Listed here are 11 crystals that contain gold with their volume per atom and density. The values come from calculations with PET-MAD-S 1.6, run in UPET 0.3.1.

```json
[
  {"crystal": "AlAuSe2 (P3m1)", "volume per atom (Å³)": 25.44, "density (g/cm³)": 6.232},
  {"crystal": "Cs2Au2I5Br (Fmm2)", "volume per atom (Å³)": 40.45, "density (g/cm³)": 5.642},
  {"crystal": "Ag3Au (Cmmm)", "volume per atom (Å³)": 17.65, "density (g/cm³)": 12.245},
  {"crystal": "Cu3Au (Cu3Au type)", "volume per atom (Å³)": 13.12, "density (g/cm³)": 12.263},
  {"crystal": "BaSrAu10 (P6/mmm)", "volume per atom (Å³)": 21.92, "density (g/cm³)": 13.852},
  {"crystal": "SrAu2Ge2 (I4/mmm)", "volume per atom (Å³)": 21.42, "density (g/cm³)": 9.719},
  {"crystal": "CsAuI3 (I4/mmm)", "volume per atom (Å³)": 41.63, "density (g/cm³)": 5.669},
  {"crystal": "AuPdPb4 (I422)", "volume per atom (Å³)": 24.91, "density (g/cm³)": 12.577},
  {"crystal": "AuPd3 (Fm-3m)", "volume per atom (Å³)": 15.72, "density (g/cm³)": 13.636},
  {"crystal": "AlAuAsI (R3m)", "volume per atom (Å³)": 27.62, "density (g/cm³)": 6.399},
  {"crystal": "InAuIN (I2_12_12_1)", "volume per atom (Å³)": 24.37, "density (g/cm³)": 7.712}
]
```

The volume per atom and the density mostly move in opposite directions in this table. Against the trend, BaSrAu10 combines a larger volume per atom than Cu3Au (21.92 Å³ versus 13.12 Å³) with a higher density (13.852 g/cm³ versus 12.263 g/cm³). Mean atomic masses of 182.9 u for BaSrAu10 and 96.9 u for Cu3Au explain the order. The atoms of BaSrAu10 take up more room, yet they are heavier by a greater factor, so BaSrAu10 is the denser crystal. In this set the volume per atom is largest for CsAuI3 (41.63 Å³) and smallest for Cu3Au (13.12 Å³).